# Band gaps of crystals of space group Cm that contain nitrogen: calculated values

We calculated the band gaps of 7 crystals of space group Cm that contain nitrogen using r2SCAN as implemented in VASP 6.6.1. The table below collects the values. All crystal structures had been relaxed beforehand using PBE. Unlike the other columns, the mean atomic mass required no calculation beyond the formula.

\begin{tabular}{lrr}
\hline
crystal & mean atomic mass (u) & band gap (eV) \\
\hline
InBSbN & 65.3 & 0.00 \\
Ta5NbN6 & 90.1 & 0.00 \\
In2B2PN3 & 40.5 & 0.22 \\
YSc3Al2N6 & 30.1 & 1.01 \\
Al2InN3 & 35.1 & 2.11 \\
YAl2Ga2N5 & 35.2 & 2.31 \\
YAl3N4 & 28.2 & 2.92 \\
\hline
\end{tabular}

Crystals with a higher mean atomic mass mostly had a smaller band gap. One exception was YAl2Ga2N5 compared with YSc3Al2N6. Its mean atomic mass was higher, at 35.2 u versus 30.1 u, but its band gap, at 2.31 eV, was larger than the 1.01 eV of YSc3Al2N6. Averaged over the 4 crystals that contain aluminium, the band gap came to 2.09 eV. For the others it was 0.07 eV.